This entry covers 8 crystals that contain lithium. Their band gaps come from r2SCAN calculations run in GPAW 26.7.0. All calculations start from structures that had already been relaxed with PBEsol. Unlike the other columns, the mean atomic mass is not computed but simply read off from the formula.

| crystal | band gap (eV) | mean atomic mass (u) |
|---|---|---|
| BaCaLi2As2 (P-3m1) | 0.9 | 56.9 |
| Li4HN (I4_1/a) | 2.4 | 7.1 |
| Li4PH (I4_1/a) | 1.5 | 10.0 |
| LiSnNO (Pca2_1) | 2.0 | 38.9 |
| Li2Ga2SO3 (Pc) | 3.7 | 29.2 |
| LiMgPdSn (F-43m) | 0.0 | 64.1 |
| NaLiTa2S6 (R32) | 0.2 | 58.4 |
| Li2WO4 (spinel) | 5.1 | 37.4 |

In general, where the mean atomic mass is higher, the band gap is smaller, with some exceptions. Li2WO4 does not fit this tendency. Its mean atomic mass is higher than that of Li4HN (37.4 u against 7.1 u), yet its band gap is larger (5.1 eV against 2.4 eV).